The values below are calculated, not measured. They give the band gap on the k-point mesh and maximum atomic spin moment of 6 crystals of four elements, from r2SCAN runs in VASP. The structures used here come from an earlier relaxation with PBE+U. Zero stands for any gap under 0.1 eV. The calculations do not give the mean atomic mass. We obtain it from the formula.

```
crystal             gap on the k-point mesh (eV)  mean atomic mass (u)  max. spin moment of an atom (μB)
NiPbAsO4 (P-1)                               0.8                    58                               1.0
Ba4NbV6O16 (I-43m)                           0.0                    45                               1.7
SrVTlF6 (P-31c)                              0.0                    51                               1.9
RbCrSi3O8 (P-1)                              1.7                    27                               2.8
NaCrPO4 (R-3)                                0.2                    24                               3.8
K2NaMn2F7 (I4/mmm)                           2.8                    29                               4.6
```

The maximum atomic spin moment is largest for K2NaMn2F7 (4.6 μB) and smallest for NiPbAsO4 (1.0 μB). In most cases, a crystal with a higher mean atomic mass has a smaller maximum atomic spin moment. This is a tendency, not a law. Compare SrVTlF6 and Ba4NbV6O16: mean atomic mass 51 u and 45 u, maximum atomic spin moment 1.9 μB and 1.7 μB. Here the crystal with the higher mean atomic mass has the larger maximum atomic spin moment, against the trend.